**Table of density of states near the Fermi level, work function and mean nearest-neighbour distance for films with (111) faces that contain silver**

Listed here are 14 films with (111) faces that contain silver with their density of states near the Fermi level, work function and mean nearest-neighbour distance, as calculated with PBE in VASP 6.6.1.

```
crystal,crystal structure,film,DOS within 0.2 eV of the Fermi level (states/eV per atom),work function (eV),mean nearest-neighbour distance (Å)
Li3In2Ag3(111),–,"10 Å, Li at the surface",0.6,3.6,2.8596
In2Cd3Ag3(111),–,"10 Å, Cd at the surface",0.3,3.9,2.9861
Mg2AgAu(111),–,"7 Å, Mg at the surface",0.4,4.0,2.9205
Cd2AgAu(111),–,"7 Å, Cd at the surface",0.3,4.2,2.9270
Fe4Ag(111),–,"8 Å, Ag at the surface",0.8,4.2,2.4535
AlAg(111),–,"10 Å, Al at the surface",0.4,4.2,2.8477
InAg3(111),–,"10 Å, Ag at the surface",0.4,4.3,2.9673
TaAg3(111),Cu3Au type,9.6 Å,1.6,4.4,2.7670
Ag(111),fcc,9.6 Å,0.3,4.4,2.9160
Nb2Zn3Ag3(111),–,"9 Å, Ag at the surface",0.8,4.5,2.7209
AgAuBi(111),–,"8 Å, Ag at the surface",0.5,4.6,2.9209
Ag3Au(111),–,"7 Å, Ag at the surface",0.5,4.7,2.9201
Ni3Ag2(111),–,"10 Å, Ag at the surface",1.2,4.8,2.4782
Co3Ag(111),Cu3Au type,8.5 Å,1.0,4.8,2.4707
```

I see a general tendency for the density of states near the Fermi level to be lower in crystals whose mean nearest-neighbour distance is larger. TaAg3(111) has a larger mean nearest-neighbour distance than Fe4Ag(111) (2.7670 Å against 2.4535 Å), yet its density of states near the Fermi level is higher: 1.6 states/eV per atom against 0.8 states/eV per atom. Another case that does not fit is InAg3(111) compared with Ag(111). With 2.9673 Å against 2.9160 Å, InAg3(111) has the larger mean nearest-neighbour distance, and still its density of states near the Fermi level of 0.4 states/eV per atom is higher than the 0.3 states/eV per atom I obtain for Ag(111). The mean nearest-neighbour distance ranges from 2.4535 Å for Fe4Ag(111) to 2.9861 Å for In2Cd3Ag3(111).